## Crystals that contain tantalum: volume per atom and density

We calculated volume per atom and density for 12 crystals that contain tantalum. The method was PBE. The program was VASP. The results are listed below. Mean atomic masses were not calculated by the method. They are taken from the formula.

```json
[
  {"crystal": "CsTa3", "structure": "Cu3Au type", "mean atomic mass (u)": 169, "volume per atom (Å³)": 21.59, "density (g/cm³)": 13.0},
  {"crystal": "Ta4Ge", "structure": "I4/m", "mean atomic mass (u)": 159, "volume per atom (Å³)": 17.86, "density (g/cm³)": 14.8},
  {"crystal": "TaSb", "structure": "WC type", "mean atomic mass (u)": 151, "volume per atom (Å³)": 15.66, "density (g/cm³)": 16.0},
  {"crystal": "TaAs", "structure": "WC type", "mean atomic mass (u)": 128, "volume per atom (Å³)": 17.66, "density (g/cm³)": 12.0},
  {"crystal": "TaSi", "structure": "P-3m1", "mean atomic mass (u)": 105, "volume per atom (Å³)": 17.08, "density (g/cm³)": 10.2},
  {"crystal": "TaN", "structure": "R-3m", "mean atomic mass (u)": 97, "volume per atom (Å³)": 10.80, "density (g/cm³)": 15.0},
  {"crystal": "Hf2TaN3", "structure": "P4mm", "mean atomic mass (u)": 97, "volume per atom (Å³)": 12.73, "density (g/cm³)": 12.6},
  {"crystal": "Ta2SiO2", "structure": "P-3m1", "mean atomic mass (u)": 84, "volume per atom (Å³)": 12.78, "density (g/cm³)": 11.0},
  {"crystal": "HfTaN3", "structure": "R-3", "mean atomic mass (u)": 80, "volume per atom (Å³)": 12.19, "density (g/cm³)": 10.9},
  {"crystal": "TaSi2", "structure": "P6_422", "mean atomic mass (u)": 79, "volume per atom (Å³)": 14.67, "density (g/cm³)": 8.9},
  {"crystal": "Ta2AlF3", "structure": "R-3m", "mean atomic mass (u)": 74, "volume per atom (Å³)": 13.39, "density (g/cm³)": 9.2},
  {"crystal": "ZrTa2N4", "structure": "P2/m", "mean atomic mass (u)": 73, "volume per atom (Å³)": 12.35, "density (g/cm³)": 9.8}
]
```

A higher mean atomic mass tends to go with a larger volume per atom. TaN and Ta2AlF3 are one exception to this. The mean atomic mass of TaN is higher (97 u against 74 u). Its volume per atom is smaller (10.80 Å³ against 13.39 Å³). For the 4 crystals that contain nitrogen, the volume per atom averages 12.02 Å³. For all others it averages 16.34 Å³. The volume per atom ranges from 10.80 Å³ for TaN to 21.59 Å³ for CsTa3.